Below are 16 point defects in crystals that contain oxygen. For each one the table gives the distance to the site's neighbours and change in volume per atom, as calculated with SevenNet-0 in SevenNet.

\begin{tabular}{lrrrr}
\hline
crystal & crystal structure & defect & mean distance to neighbours (Å) & change in volume (\%) \\
\hline
AlInCdO4 & R3m & Sn-doped, +1.5\% biaxial strain in the (0001) plane, cell of 28 atoms & 2.1374 & 0.551 \\
LaNiO3 & R-3c & Sr-doped, cell of 40 atoms & 2.7043 & -0.390 \\
HfSnO4 & Cmmm & F-doped, cell of 24 atoms & 2.2776 & 2.445 \\
LiLaTi2O6 & Pmm2 & Hf-doped, cell of 40 atoms & 2.0671 & 1.546 \\
Al2O3 & R-3c & Co-doped, cell of 70 atoms & 1.9969 & 0.405 \\
SrCuO2 & P4/mmm & In-doped, cell of 32 atoms & 2.1020 & 2.553 \\
ZnIn4CdO8 & F-43m & N-doped, cell of 28 atoms & 2.1556 & 0.387 \\
Si3GeO8 & C2 & B-doped, cell of 24 atoms & 1.4554 & -4.116 \\
Sr2HfRuO6 & I4/m & K-doped, cell of 30 atoms & 2.9089 & -0.011 \\
TiSiO4 & C2 & 4.17\% N & 1.7293 & 0.993 \\
Mg5ZnO6 & C2/m & N-doped, cell of 24 atoms & 2.1316 & 1.202 \\
WO3 & P6/mmm & 3.7\% Si & 1.6917 & 4.278 \\
Na6BrClO2 & Fm-3m & Se-doped, cell of 40 atoms & 3.1427 & 1.552 \\
ZrTi3O8 & C222 & 16.7\% Ta & 1.9978 & 2.156 \\
Al2NiO4 & spinel & Sn-doped, cell of 56 atoms & 2.0778 & 1.808 \\
Li2NbOsO6 & R-3 & Ta-doped, cell of 40 atoms & 1.9920 & 0.355 \\
\hline
\end{tabular}

Of all entries, WO3 with 3.7% Si has the largest change in volume per atom at 4.278 %, and B-doped Si3GeO8 has the smallest change in volume per atom at -4.116 %. In this table, distance to the site's neighbours and change in volume per atom show no clear relation to each other.